For 8 crystals of four elements, we calculated the transverse speed of sound and c-axis product of resistivity and mean free path with PBEsol, running the unnamed code. Here is what came out.

```
crystal,structure,transverse speed of sound (km/s),c-axis product of resistivity and mean free path (×10⁻¹⁶ Ω m²)
HfMoPC,P3m1,3.56,99.3
Zr2Ta2CN,P3m1,2.46,21.4
In2Ni2SnSb,P-4m2,2.10,19.1
VWPC,R3m,3.39,16.9
Ti2VC2N,I4mm,6.20,11.8
CuAgRhIr,P3m1,2.44,10.4
Ni2Ir2SiGe,P4mm,2.12,9.9
HfNb2CN2,P-3m1,4.15,8.4
```

The transverse speed of sound ranges from 2.10 km/s for In2Ni2SnSb up to 6.20 km/s for Ti2VC2N. Knowing the transverse speed of sound of a crystal in this table tells us little about its c-axis product of resistivity and mean free path. The 5 crystals that contain carbon have a mean transverse speed of sound of 3.95 km/s, compared with 2.22 km/s for the rest.